Calculated density, minimum direct gap and volume per atom for crystals of space group C2/m that contain oxygen

The table below lists density, minimum direct gap and volume per atom for 9 crystals of space group C2/m that contain oxygen, calculated with PBEsol in Quantum ESPRESSO 7.5.

```
crystal    density (g/cm³)  minimum direct gap (eV)  volume per atom (Å³)
Rb2WO4                4.95                     4.75                20.052
LiAg7O4               6.89                     0.51                16.591
BaCa3O4               4.33                     3.00                15.422
Sn2OF5                5.02                     2.46                14.406
LaAlCu2O4             5.42                     1.58                13.663
Zn2SbAsO7             5.21                     1.72                12.724
Na2TaO3               6.52                     0.83                11.668
Hf3GeO8               8.80                     2.42                11.577
HfTi3O8               5.74                     1.96                10.852
```

The density is highest for Hf3GeO8, with 8.80 g/cm³, and lowest for BaCa3O4, with 4.33 g/cm³. In most pairs of crystals, the one with the higher density has the smaller minimum direct gap. For Hf3GeO8 and LaAlCu2O4 the order is different: Hf3GeO8 has the higher density (8.80 g/cm³ versus 5.42 g/cm³), while its minimum direct gap (2.42 eV) is larger than that of LaAlCu2O4 (1.58 eV). Rb2WO4 and Sn2OF5 are almost equal in density, at 4.95 g/cm³ and 5.02 g/cm³, but clearly apart in minimum direct gap, at 4.75 eV and 2.46 eV.